Listed here are the density of states near the Fermi level and defect formation energy of 6 molybdenum vacancies. Each value was computed with LDA in CP2K.

| crystal | crystal structure | defect | DOS within 0.4 eV of the Fermi level (states/eV per atom) | defect formation energy (eV) |
|---|---|---|---|---|
| VMoN2 | P6_3/mmc | Mo vacancy, cell of 31 atoms | 0.49 | 2.83 |
| TiMoTe2Se2 | P-6m2 | Mo vacancy, cell of 23 atoms | 0.85 | 5.10 |
| ZrMoTe2Se2 | Pm | Mo vacancy, cell of 23 atoms | 0.59 | 3.40 |
| TiMoSe4 | P-6m2 | Mo vacancy, cell of 23 atoms | 0.59 | 5.30 |
| Mo3Ge | Pm-3n | Mo vacancy, cell of 31 atoms | 0.51 | 1.93 |
| TiMoN2 | P-3m1 | Mo vacancy, cell of 35 atoms | 0.40 | 2.82 |

A higher defect formation energy goes with a higher density of states near the Fermi level in most cases here. Compare the Mo vacancy in VMoN2 and the Mo vacancy in Mo3Ge. The defect formation energy is higher for the Mo vacancy in VMoN2 (2.83 eV) than for the Mo vacancy in Mo3Ge (1.93 eV). The density of states near the Fermi level is lower for the Mo vacancy in VMoN2 (0.49 states/eV per atom) than for the Mo vacancy in Mo3Ge (0.51 states/eV per atom). The defect formation energy is highest for the Mo vacancy in TiMoSe4 (5.30 eV) and lowest for the Mo vacancy in Mo3Ge (1.93 eV).

The defects carry no charge. Atoms are exchanged with the pure elements in the energies given.